Calculated ionisation energy and band gap of films that contain arsenic

This table gives ionisation energy and band gap for 10 films that contain arsenic. Calculations done in GPAW 26.7.0 at the PBEsol level. Geometry came from an earlier relaxation with PBE, not with the method used here.

| crystal | crystal structure | film | ionisation energy (eV) | band gap (eV) |
|---|---|---|---|---|
| Ga3AsP2(11-20) | P3m1 | 3.9 Å | 5.5 | 1.817 |
| GaInSbAs(11-20) | P3m1 | 4.4 Å | 5.1 | 1.599 |
| AlInSbAs(11-20) | R3m | 4.4 Å | 5.2 | 1.442 |
| GaInAsP(11-20) | P3m1 | 8.3 Å | 5.2 | 1.416 |
| AlGa3AsP3(010) | Cm | 7.9 Å | 5.3 | 1.252 |
| In3SbAsP(100) | Imm2 | 4.4 Å | 4.7 | 1.006 |
| GaIn2As3(100) | Imm2 | 8.5 Å | 4.9 | 0.927 |
| GaInBiAs(11-20) | R3m | 8.9 Å | 4.4 | 0.554 |
| AlGaInAs3(010) | Imm2 | 6.2 Å | 5.0 | 0.270 |
| Bi2SbAs(11-20) | – | 9 Å, As at the surface | 4.4 | 0.226 |

Sorting by band gap roughly sorts by ionisation energy too. A larger band gap mostly goes with a higher ionisation energy. Compare GaInSbAs(11-20) and AlGa3AsP3(010). GaInSbAs(11-20) has the larger band gap, 1.599 eV against 1.252 eV. But its ionisation energy is lower, 5.1 eV against 5.3 eV. The 4 crystals that contain phosphorus average 5.2 eV in ionisation energy. The others average 4.8 eV.